## Calculated volume per atom, band gap and lattice parameter c of crystals with the rutile structure

The following values of volume per atom, band gap and lattice parameter c for 10 crystals with the rutile structure are calculated, not measured. The calculations used rev-vdW-DF2 as implemented in VASP 6.6.1.

| crystal | volume per atom (Å³) | band gap (eV) | c (Å) |
|---|---|---|---|
| SrBr2 | 38.80 | 4.26 | 4.65 |
| GeF2 | 15.84 | 2.94 | 3.56 |
| MnBr2 | 26.63 | 0.93 | 3.92 |
| SI2 | 36.95 | 0.81 | 3.77 |
| MgSi2 | 24.09 | 0.00 | 5.37 |
| FeBr2 | 24.29 | 0.00 | 3.77 |
| MoO2 | 11.45 | 0.00 | 3.19 |
| TiH2 | 8.08 | 0.00 | 3.07 |
| CrBr2 | 25.59 | 0.00 | 3.80 |
| CuO2 | 9.60 | 0.00 | 2.98 |

The largest volume per atom here belongs to SrBr2 (38.80 Å³), and the smallest to TiH2 (8.08 Å³). There is a broad tendency for the volume per atom and the lattice parameter c to rise together, with some exceptions. SI2 does not follow this pattern: its volume per atom is larger than that of MgSi2 (36.95 Å³ against 24.09 Å³), yet its lattice parameter c is smaller (3.77 Å against 5.37 Å). Among the 4 crystals that contain bromine, the volume per atom averages 28.83 Å³. Among the remaining crystals it averages 17.67 Å³. MgSi2 and FeBr2 are well matched in volume per atom (24.09 Å³, 24.29 Å³) yet far apart in lattice parameter c (5.37 Å, 3.77 Å).